The table below lists minimum direct gap and effective electron mass for 8 crystals of three elements, all calculated with PBE in ABINIT. The crystal structures had been relaxed beforehand, using r2SCAN.

| crystal | minimum direct gap (eV) | electron mass (mₑ) |
|---|---|---|
| CaCN2 (R-3m) | 4.4 | 0.622 |
| CaHfO3 (cubic perovskite) | 4.1 | 0.515 |
| CaSnO3 (cubic perovskite) | 2.8 | 0.225 |
| CaTiO3 (cubic perovskite) | 2.4 | 0.552 |
| CdZnS2 (R3m) | 1.3 | 0.145 |
| Mg2TeS (P4/mmm) | 1.2 | 0.260 |
| NaCoO2 (R-3m) | 0.9 | 1.123 |
| B2PN (P-4m2) | 0.5 | 0.299 |

The largest effective electron mass in the table belongs to NaCoO2 (1.123 mₑ), the smallest to CdZnS2 (0.145 mₑ). For these crystals, the minimum direct gap does not follow the effective electron mass in any consistent way. Taking the 4 crystals that contain oxygen on their own gives a mean effective electron mass of 0.604 mₑ, against 0.332 mₑ for the others.